## Computed defect formation energy and outward shift of the neighbours across point defects in crystals that contain tin

Using MACE with MACE-MPA-0+D3(BJ), the defect formation energy and outward shift of the neighbours were calculated for 7 point defects in crystals that contain tin, and the table below gives the values.

```
crystal    crystal structure                                             defect  defect formation energy (eV)  mean outward shift of neighbours (Å)
HfSnS4                  P3m1                Hf-on-Sn antisite, cell of 24 atoms                        −3.059                                −0.021
Si4SnC5                  R3m          C vacancy (site 5 of 5), cell of 29 atoms                        −0.662                                −0.122
Si4GeSnN8                 Pm          N vacancy (site 7 of 8), cell of 27 atoms                         1.178                                 0.003
Sn2Se3S                 P3m1         Se vacancy (site 1 of 3), cell of 23 atoms                         1.420                                 0.055
SiSnC2                  P3m1  Sn-on-Si antisite (site 1 of 2), cell of 32 atoms                         1.532                                 0.173
HfPtSnSe6               P3m1                       Sn vacancy, cell of 35 atoms                         3.679                                −0.154
SnS2               CdI2 type                       Sn vacancy, cell of 26 atoms                         5.563                                −0.040
```

Here, defect formation energy and outward shift of the neighbours vary without any clear connection between them. The Sn-on-Si antisite in SiSnC2 has the largest outward shift of the neighbours in the table, 0.173 Å, and the Sn vacancy in HfPtSnSe6 the smallest outward shift of the neighbours, −0.154 Å. Only neutral defects are treated. For their energies, atoms are exchanged with the pure elements.